The table lists the work function and density of states near the Fermi level of 7 films that contain tantalum. All values were calculated with BLYP in VASP. Structures: relaxed first with PBEsol, a separate method.

\begin{tabular}{lrrrr}
\hline
crystal & crystal structure & film & work function (eV) & DOS within 0.2 eV of the Fermi level (states/eV per atom) \\
\hline
ScTaAl2(100) & Pmn2\_1 & 5.7 Å & 3.1 & 0.9 \\
TaGe2(0001) & P6\_222 & 9.0 Å & 4.0 & 0.8 \\
Ta3W2B5(001) & – & 8 Å, W at the surface & 3.9 & 0.6 \\
Ta3Mo2B5(001) & – & 8 Å, Mo at the surface & 3.8 & 0.6 \\
TaNb3N4(100) & Imm2 & 7.4 Å & 3.7 & 0.5 \\
Ta2NbC3(10-10) & P-3m1 & 10.9 Å & 4.0 & 0.4 \\
TaB(001) & – & 8 Å, Ta at the surface & 3.4 & 0.3 \\
\hline
\end{tabular}

Sorting by density of states near the Fermi level gives no clear order in the work function. ScTaAl2(100) has the highest density of states near the Fermi level in the table, 0.9 states/eV per atom. TaB(001) has the lowest density of states near the Fermi level, 0.3 states/eV per atom.